Table of change in volume per atom, distance to the site's neighbours and substitution energy for titanium-doped crystals

This table covers 9 titanium-doped crystals. For each crystal it gives the change in volume per atom, distance to the site's neighbours and substitution energy. The values come from calculations with MACE-MPA-0, run in MACE.

| crystal | crystal structure | defect | change in volume (%) | mean distance to neighbours (Å) | substitution energy (eV) |
|---|---|---|---|---|---|
| W2MoN3 | P-6m2 | Ti-doped, cell of 24 atoms | −0.12 | 2.165 | −2.7 |
| WMoN2 | P3m1 | Ti-doped, cell of 36 atoms | −0.22 | 1.970 | −2.4 |
| Al2GaN3 | Pm | Ti-doped, cell of 24 atoms | 1.04 | 1.955 | −1.5 |
| Zr3VC4 | Pm-3m | Ti-doped, cell of 32 atoms | 0.71 | 2.350 | −1.5 |
| Sc4C3 | I-43d | Ti-doped, cell of 56 atoms | −0.62 | 2.106 | −0.3 |
| ZrN | rock salt | Ti-doped, cell of 32 atoms | −1.20 | 2.236 | 0.3 |
| HfNb3C4 | R-3m | Ti-doped, cell of 32 atoms | −1.05 | 2.242 | 0.3 |
| Sc2GaN3 | C2/m | Ti-doped, cell of 24 atoms | −1.44 | 2.150 | 0.5 |
| HfC | rock salt | Ti-doped, cell of 32 atoms | −0.90 | 2.283 | 0.7 |

No crystal in the table has a substitution energy above that of Ti-doped HfC, which is 0.7 eV. None has a substitution energy below that of Ti-doped W2MoN3, which is −2.7 eV. The table shows a tendency. The change in volume per atom mostly falls as the substitution energy grows. Ti-doped Al2GaN3 and Ti-doped W2MoN3 go against this tendency. The substitution energy of Ti-doped Al2GaN3 is higher, at −1.5 eV against −2.7 eV. Yet its change in volume per atom is larger, at 1.04 % against −0.12 %. The defect energies are for neutral defects. The atoms involved are exchanged with the pure elements.